The table below lists the lattice parameter a and density of 9 crystals of space group Pmmm that contain boron, as calculated with PET-MAD-S 1.6 in UPET 0.3.1. The mean atomic mass listed for each crystal is fixed by its formula rather than computed.

<table>
<tr><th>crystal</th><th>a (Å)</th><th>mean atomic mass (u)</th><th>density (g/cm³)</th></tr>
<tr><td>MgAl3B8</td><td>3.268</td><td>16</td><td>3.1</td></tr>
<tr><td>ZrAlB4</td><td>3.110</td><td>27</td><td>4.6</td></tr>
<tr><td>CdSiB4</td><td>3.053</td><td>31</td><td>5.0</td></tr>
<tr><td>NbAlB4</td><td>3.045</td><td>27</td><td>5.1</td></tr>
<tr><td>YInB2N4</td><td>3.130</td><td>35</td><td>5.4</td></tr>
<tr><td>CdGeB4</td><td>3.059</td><td>38</td><td>5.8</td></tr>
<tr><td>GaCdB4</td><td>3.068</td><td>38</td><td>5.9</td></tr>
<tr><td>WMoB8</td><td>2.950</td><td>37</td><td>7.2</td></tr>
<tr><td>VWB4</td><td>3.027</td><td>46</td><td>9.4</td></tr>
</table>

Of the crystals listed, MgAl3B8 has the largest lattice parameter a, 3.268 Å, and WMoB8 has the smallest lattice parameter a, 2.950 Å. In general, the density is lower where the lattice parameter a is larger. This does not hold for GaCdB4 compared with NbAlB4. With a larger lattice parameter a, 3.068 Å versus 3.045 Å, GaCdB4 nonetheless has a higher density, 5.9 g/cm³ versus 5.1 g/cm³.